Calculated with r2SCAN+rVV10 in the unnamed plane-wave code, the band gap, formation energy and volume per atom of 17 crystals that contain lead are collected in the table below.

```
crystal                structure  band gap (eV)  formation energy (eV/atom)  volume per atom (Å³)
ScPbPBr2                   P-6m2          1.316                     -0.8517                36.494
SiPbS4                     P-4m2          0.898                     -0.3457                23.827
Pb2TeSe                      R3m          0.698                     -0.3398                40.238
ZrTiPb2O6                   I4/m          2.444                     -2.6678                13.025
NaSrLaTi4PbO12             P-42m          2.000                     -3.2140                11.726
LaNbAlPbO6                P4/nmm          0.000                     -2.8864                12.120
Ca3PbI8                    P-3m1          3.569                     -1.8423                40.844
PbZrO3          cubic perovskite          2.839                     -2.7122                14.279
CaHf2PbO6                 P4/mmm          3.489                     -3.1545                13.736
HfNbPb2O6                 P4/mmm          0.000                     -2.4832                13.639
BaAl2Pb3Bi2O12              I4mm          0.000                     -1.8266                13.108
LaIr3Pb2                  P6/mmm          0.000                     -0.0500                21.001
MoPbO4                    I4_1/a          2.878                     -2.0045                14.687
ZrSnPb2O6                  Fm-3m          2.998                     -2.1959                13.824
NiCu2Pb                  Heusler          0.000                      0.3030                14.223
ScPbAsI2                   P-6m2          1.191                     -0.7064                41.206
ZrTiPb2O6                   I4mm          2.591                     -2.6766                13.381
```

Formation energy ranges from -3.2140 eV/atom for NaSrLaTi4PbO12 to 0.3030 eV/atom for NiCu2Pb. Volume per atom and formation energy tend to rise together here: a higher formation energy mostly comes with a larger volume per atom. Not every pair follows this. For NiCu2Pb, the formation energy is higher than for Ca3PbI8 (0.3030 eV/atom against -1.8423 eV/atom), but the volume per atom is smaller (14.223 Å³ against 40.844 Å³).